The following table gives the calculated work function and density of states near the Fermi level of 13 films with (010) faces. The calculations were carried out with WC in Quantum ESPRESSO. The crystal structures had been relaxed beforehand with PBEsol.

| crystal | crystal structure | film | work function (eV) | DOS within 0.2 eV of the Fermi level (states/eV per atom) |
|---|---|---|---|---|
| FeB4(010) | Pnnm | 10.5 Å | 5.838 | 0.257 |
| Co2NF(010) | C2/m | 8.5 Å | 5.471 | 0.856 |
| TaNb2Ru4W(010) | – | 12 Å, W at the surface | 4.847 | 0.816 |
| Ta2WMo(010) | Immm | 9.2 Å | 4.801 | 0.769 |
| PtGe(010) | – | 7 Å, Pt at the surface | 4.801 | 0.426 |
| PdPtGe2(010) | – | 7 Å, Pd at the surface | 4.630 | 0.402 |
| TaNb3Ru4(010) | – | 12 Å, Nb at the surface | 4.460 | 0.870 |
| Ti2PdSi2Ge(010) | – | 9 Å, Pd at the surface | 4.293 | 0.695 |
| MgScGe2(010) | Amm2 | 8.1 Å | 4.051 | 0.564 |
| Al4RuMo(010) | Cmmm | 16.9 Å | 3.843 | 0.632 |
| TiSiGe(010) | – | 9 Å, Ge at the surface | 3.843 | 0.857 |
| Ba2SiGe(010) | Amm2 | 10.0 Å | 2.702 | 0.751 |
| ZrTiN2(010) | Pmmn | 8.8 Å | 2.469 | 0.420 |

Of all entries, the density of states near the Fermi level of TaNb3Ru4(010) is the highest, with 0.870 states/eV per atom. The density of states near the Fermi level of FeB4(010) is the lowest, with 0.257 states/eV per atom. Within this set of crystals, the density of states near the Fermi level shows no evident dependence on the work function. Although TaNb2Ru4W(010) and PtGe(010) hardly differ in the work function, at 4.847 eV and 4.801 eV, a clear difference is seen in the density of states near the Fermi level, at 0.816 states/eV per atom and 0.426 states/eV per atom.